For 10 crystals of two elements, the Fermi velocity and density of states near the Fermi level were computed at the PBE level with Elk. The values are given in the table. Structural relaxation had been performed beforehand with r2SCAN. Unlike the other columns, the mean atomic mass was derived from the formula rather than calculated.

```
crystal    structure  mean Fermi velocity (×10⁵ m/s)  mean atomic mass (u)  DOS within 0.2 eV of the Fermi level (states/eV per atom)
TiMo            R-3m                             4.1                 71.91                                                       1.27
NbHg            Pmma                             3.2                146.75                                                       0.86
NbAg          P4/nmm                             4.0                100.39                                                       0.80
AgMo            Cmmm                             5.5                101.91                                                       0.70
BaSb2         P6/mmm                             4.5                126.95                                                       0.58
PdTe2      CdI2 type                             6.4                120.54                                                       0.49
AlNi       CsCl type                             7.3                 42.84                                                       0.42
TaC      zinc blende                             6.9                 96.48                                                       0.36
ScC2          P6/mmm                             6.3                 22.99                                                       0.35
TaC        rock salt                             9.5                 96.48                                                       0.32
```

The highest density of states near the Fermi level in the table was found for TiMo, at 1.27 states/eV per atom, and the lowest for TaC (rock salt), at 0.32 states/eV per atom. Across the table, the density of states near the Fermi level mostly decreased where the Fermi velocity increased. Against this tendency, the Fermi velocity of AlNi (7.3 ×10⁵ m/s) exceeded that of ScC2 (6.3 ×10⁵ m/s), while the density of states near the Fermi level of AlNi, at 0.42 states/eV per atom, was higher than that of ScC2, at 0.35 states/eV per atom. The mean density of states near the Fermi level was 0.34 states/eV per atom among the 3 crystals that contain carbon and 0.73 states/eV per atom among the others.